The table below gives the density of states near the Fermi level, surface energy and mean nearest-neighbour distance of 14 films with (10-10) faces, all calculated with PBEsol in the unnamed code.

```
crystal          crystal structure    film  DOS within 0.2 eV of the Fermi level (states/eV per atom)  surface energy (J/m²)  mean nearest-neighbour distance (Å)
AgPtBi2(10-10)               P-3m1   3.8 Å                                                      0.240                  0.530                               2.7600
BaCu4As2(10-10)               R-3m   4.8 Å                                                      0.607                  1.027                               2.4845
Zn5Au(10-10)                 P-62m  16.5 Å                                                      0.214                  1.096                               2.6334
Cu3Ge(10-10)              P6_3/mmc  13.6 Å                                                      0.339                  1.213                               2.5258
Co2PtSi6(10-10)              P-3m1   6.6 Å                                                      0.501                  1.861                               2.2791
ZrHfSn(10-10)                P-62m  20.0 Å                                                      0.768                  1.978                               2.8872
Ni2Cu7(10-10)                P-31m  11.2 Å                                                      0.673                  2.227                               2.4395
Al3CoNi2(10-10)              P-3m1  14.0 Å                                                      0.617                  2.243                               2.4119
ZrRuAs(10-10)                P-62m  22.7 Å                                                      0.644                  2.309                               2.5772
Zr2AlC(10-10)             P6_3/mmc  11.4 Å                                                      0.616                  2.377                               2.3932
HfMnGe(10-10)                P-62m  11.3 Å                                                      0.867                  2.437                               2.5443
TiGaNi(10-10)                P-62m   5.8 Å                                                      1.193                  2.458                               2.4543
Cr2N(10-10)                  P-31m   8.2 Å                                                      0.864                  2.853                               1.8685
Ta2N(10-10)                  P-31m  18.2 Å                                                      0.507                  3.175                               2.1130
```

- The table suggests that the surface energy tends to be higher in crystals whose density of states near the Fermi level is higher, at least as a rule.
- ZrHfSn(10-10) goes against this: its density of states near the Fermi level is higher than that of Ta2N(10-10) (0.768 states/eV per atom against 0.507 states/eV per atom), yet its surface energy is lower (1.978 J/m² against 3.175 J/m²).
- The same happens with Ni2Cu7(10-10) and Zr2AlC(10-10). Ni2Cu7(10-10) has the higher density of states near the Fermi level, at 0.673 states/eV per atom compared with 0.616 states/eV per atom, and yet its surface energy is lower, at 2.227 J/m² compared with 2.377 J/m² for Zr2AlC(10-10).
- Averaged over the 3 crystals that contain nickel, the density of states near the Fermi level is 0.828 states/eV per atom. For the others it is 0.561 states/eV per atom.
- Compare BaCu4As2(10-10) and Al3CoNi2(10-10): nearly equal in density of states near the Fermi level (0.607 states/eV per atom, 0.617 states/eV per atom), yet clearly apart in surface energy (1.027 J/m², 2.243 J/m²).
- Of all the crystals here, TiGaNi(10-10) has the highest density of states near the Fermi level (1.193 states/eV per atom) and Zn5Au(10-10) the lowest (0.214 states/eV per atom).